# Calculated density and mean nearest-neighbour distance of crystals that contain indium

For 16 crystals that contain indium, the table gives the density and mean nearest-neighbour distance as calculated with PET-OMAD-S in UPET. The formula gives the mean atomic mass, so no calculation enters it.

| crystal | mean atomic mass (u) | density (g/cm³) | mean nearest-neighbour distance (Å) |
|---|---|---|---|
| In4Sn (C2/m) | 115.6 | 7.45 | 3.2977 |
| InCuAg2 (I-4m2) | 98.5 | 9.98 | 2.8443 |
| In2Cu (Amm2) | 97.7 | 7.59 | 2.7315 |
| ScAl2InAs4 (P4/mmm) | 64.2 | 5.36 | 2.6938 |
| Al2In2Sb3As (Pmm2) | 90.5 | 5.00 | 2.6472 |
| Ga3InBi3P (R3m) | 122.7 | 6.84 | 2.5616 |
| AlGaIn4As6 (P3m1) | 83.8 | 5.26 | 2.5555 |
| AlGaIn2As4 (Pm) | 78.3 | 5.12 | 2.4998 |
| GaIn3P4 (R3m) | 67.3 | 4.64 | 2.4720 |
| Ga5InAs6 (Pmm2) | 76.1 | 5.36 | 2.4658 |
| Y6AlInN8 (C2/m) | 49.2 | 6.15 | 2.3218 |
| Sc3In2N5 (I4/mmm) | 43.5 | 6.14 | 2.2320 |
| InBSbP (R3m) | 69.6 | 5.39 | 2.1820 |
| Sc3GaIn4N8 (P3m1) | 48.5 | 5.57 | 2.0824 |
| ScAl2GaIn2N6 (Cm) | 40.2 | 5.24 | 1.9609 |
| Al2GaInO6 (R3) | 33.5 | 5.65 | 1.9224 |

The table places In4Sn at one end of the mean nearest-neighbour distance range, with 3.2977 Å, and Al2GaInO6 at the other, with 1.9224 Å. The table shows a tendency for mean atomic mass and mean nearest-neighbour distance to rise together. Compare AlGaIn2As4 with ScAl2InAs4: AlGaIn2As4 has the higher mean atomic mass, 78.3 u against 64.2 u, while its mean nearest-neighbour distance of 2.4998 Å is smaller than the 2.6938 Å of ScAl2InAs4.